Here we look at 15 crystals that contain germanium. For each one, the table gives the elastic constant C44, elastic constant C13, elastic constant C12 and density as calculated with SevenNet-0 using SevenNet.

```
crystal      structure  C44 (GPa)  C13 (GPa)  C12 (GPa)  density (g/cm³)
SiGeO4             I-4         23         19      -19.4              2.8
SrGeTeSe6         P312          6         23       42.2              4.7
CdGeSe2         P4/mmm         25         26       50.7              6.1
PtGeF6            R-3m         18         29        8.2              4.5
BaIn2AuGe         I4mm          8         34       32.2              7.8
Si7Ge3Sn2         P3m1         23         42       45.1              3.9
BaAl2AuGe         I4mm         18         44       44.2              6.7
Si9Ge              R3m         43         56       61.4              2.6
ThGeTe          I4/mmm         31         59       54.2              8.7
Zn4SiGeO8         P3m1         36         83      119.0              5.1
Si4Ge2SnC3         R3m         38         88       78.9              4.4
Si4GeC5            R3m        101         94      127.4              3.8
LiGe2BiO6       P4/mmm         96        124      100.9              6.9
ScNi2Ge2        I4/mmm         24        126      108.0              6.8
Zr3Co3Si2Ge      P-62m         75        133      118.1              7.0
```

A quick scan shows that the elastic constant C13 ranges from 19 GPa for SiGeO4 up to 133 GPa for Zr3Co3Si2Ge. One trend stands out: when the elastic constant C13 is higher, the elastic constant C12 is in most cases higher too. Not every pair follows it. Compare LiGe2BiO6 and Zn4SiGeO8: the elastic constant C13 of LiGe2BiO6 is 124 GPa, that of Zn4SiGeO8 is 83 GPa, but for the elastic constant C12 we find 100.9 GPa for LiGe2BiO6 and 119.0 GPa for Zn4SiGeO8, so the elastic constant C12 of LiGe2BiO6 is lower.